Maximum shift of a host atom, defect formation energy and density of states near the Fermi level of point defects in crystals that contain lithium

The table below lists the maximum shift of a host atom, defect formation energy and density of states near the Fermi level of 7 point defects in crystals that contain lithium, calculated with PBEsol in GPAW 26.7.0.

| crystal | crystal structure | defect | max. shift of a host atom (Å) | defect formation energy (eV) | DOS within 0.4 eV of the Fermi level (states/eV per atom) |
|---|---|---|---|---|---|
| Li2GaRh | F-43m | Ga vacancy, cell of 31 atoms | 0.41 | 2.803 | 0.32 |
| LiGa2Ir | I4/mmm | Ir vacancy, +1.5% biaxial strain in the (001) plane, cell of 31 atoms | 0.04 | 2.040 | 0.39 |
| Li11Mg | P-6m2 | B interstitial, cell of 49 atoms | 0.11 | 1.672 | 0.44 |
| LiPd | WC type | Li vacancy, cell of 35 atoms | 0.09 | 1.152 | 0.32 |
| LiPd2Sn | Heusler | Pd vacancy, cell of 31 atoms | 0.11 | 0.938 | 0.38 |
| LiAl | I4_1/amd | Al-on-Li antisite, −0.75% biaxial strain in the (001) plane, cell of 32 atoms | 0.03 | 0.699 | 0.22 |
| LiGaAg2 | Heusler | Li-on-Ga antisite, cell of 32 atoms | 0.01 | 0.221 | 0.27 |

The Ga vacancy in Li2GaRh shows the largest maximum shift of a host atom in the table (0.41 Å), while the smallest belongs to the Li-on-Ga antisite in LiGaAg2 (0.01 Å). Taken as a whole, the table shows a tendency for the defect formation energy to be higher in crystals whose maximum shift of a host atom is larger. Not every pair follows the pattern. For the Pd vacancy in LiPd2Sn and the Ir vacancy in LiGa2Ir, the maximum shifts of a host atom are 0.11 Å and 0.04 Å, so the Pd vacancy in LiPd2Sn has the larger maximum shift of a host atom, yet the defect formation energies are 0.938 eV and 2.040 eV, and the defect formation energy of the Pd vacancy in LiPd2Sn is the lower one. Each defect is taken as neutral, and its energy is computed for atoms exchanged with the pure elements.